## Calculated densities of crystals of three elements

For 14 crystals of three elements, the table lists densities as calculated at the PBE level in VASP 6.6.1. The mean atomic mass column comes from the formula alone, not from the calculations.

```
crystal   structure  density (g/cm³)  mean atomic mass (u)
PdGe3O4       Im-3m             6.77                  48.5
Zn3In4O         R3m             6.57                  83.9
Li5GeF       P4/mmm             1.79                  18.0
GaSb5P       P4/mmm             4.13                 101.4
Al4B3Sb      P4/mmm             3.60                  32.8
ZrHfSe3        P3m1             6.87                 101.3
Ca2Ge2N       P-3m1             3.86                  47.9
KCd2P2         Fmmm             4.35                  65.2
SnSiO4      P-42_1m             5.73                  35.1
La2AlF        P-3m1             5.54                  81.0
La3LuO2       P-3m1             7.29                 103.9
ZnBe4Te          P3             4.31                  38.2
Tl3ICl2      P4/mmm             6.79                 135.2
Al4NiPt3         Cm            11.00                  94.0
```

Crystals with a higher mean atomic mass mostly have a higher density as well. GaSb5P goes against this. Its mean atomic mass is higher than that of PdGe3O4 (101.4 u against 48.5 u), yet its density is lower (4.13 g/cm³ against 6.77 g/cm³). The volume per atom of GaSb5P is 40.7 Å³, compared with 11.9 Å³ for PdGe3O4. Since density is mass per volume, this extra room more than makes up for the heavier atoms of GaSb5P, and GaSb5P ends up the less dense of the two. Al4NiPt3 has the highest density in the table, at 11.00 g/cm³, and Li5GeF the lowest, at 1.79 g/cm³.